**The bulk modulus, Poisson's ratio and Young's modulus of crystals of four elements from calculation**

I ran MACE-MPA-0 calculations in MACE for 19 crystals of four elements, and the table gives their bulk modulus, Poisson's ratio and Young's modulus. Unlike the other columns, the mean atomic mass follows from the formula alone and needs no calculation.

| crystal | bulk modulus (GPa) | Poisson's ratio | Young's modulus (GPa) | mean atomic mass (u) |
|---|---|---|---|---|
| Li10PNCl4 (Pm) | 28.9 | 0.2420 | 44.76 | 16.01 |
| SiGeSn2O8 (Cmmm) | 206.2 | 0.2626 | 293.68 | 38.84 |
| Li4MgCdO4 (C2/m) | 75.8 | 0.2730 | 103.31 | 22.85 |
| ZrHf2Ti3N6 (Cm) | 259.4 | 0.2840 | 336.14 | 56.32 |
| Ba3ZrNb2O9 (P4/mmm) | 154.1 | 0.2891 | 194.99 | 55.53 |
| LuScGa2O6 (P-3m1) | 167.6 | 0.2968 | 204.29 | 45.54 |
| Sc3Al3Ga2N8 (Pm) | 151.7 | 0.3040 | 178.39 | 29.21 |
| YTiAl2O6 (R3) | 183.5 | 0.3041 | 215.68 | 28.67 |
| K4Zn3CdO6 (P1) | 58.2 | 0.3169 | 63.92 | 40.07 |
| NaLaZr2O6 (P4/mmm) | 166.4 | 0.3172 | 182.53 | 44.03 |
| NiPbBi2O6 (R3) | 95.6 | 0.3214 | 102.45 | 77.98 |
| B8Sb4AsP3 (I-4m2) | 131.8 | 0.3350 | 130.43 | 46.34 |
| Hf4ZnCdO10 (Amm2) | 134.6 | 0.3377 | 131.11 | 65.73 |
| LiMn2InTe4 (I-42m) | 30.4 | 0.3438 | 28.49 | 92.75 |
| SnPbSeS (Pmm2) | 40.6 | 0.3529 | 35.80 | 109.24 |
| Cd3Ni2Ag2Sn3 (Pm) | 65.3 | 0.3601 | 54.78 | 102.65 |
| ZrVSiN (R3m) | 124.5 | 0.3647 | 101.04 | 46.06 |
| SrNb2SnO6 (P4/mmm) | 184.1 | 0.3735 | 139.76 | 48.81 |
| NiAuPdSn (P3m1) | 89.9 | 0.4182 | 44.13 | 120.20 |

- At the top of the Poisson's ratio range is NiAuPdSn with 0.4182, and at the bottom is Li10PNCl4 with 0.2420.
- Where the mean atomic mass is higher, the Poisson's ratio is mostly higher too.
- Against this trend, ZrHf2Ti3N6 has a Poisson's ratio of 0.2840, which is lower than the 0.3172 of NaLaZr2O6, although its mean atomic mass of 56.32 u is higher than the 44.03 u of NaLaZr2O6.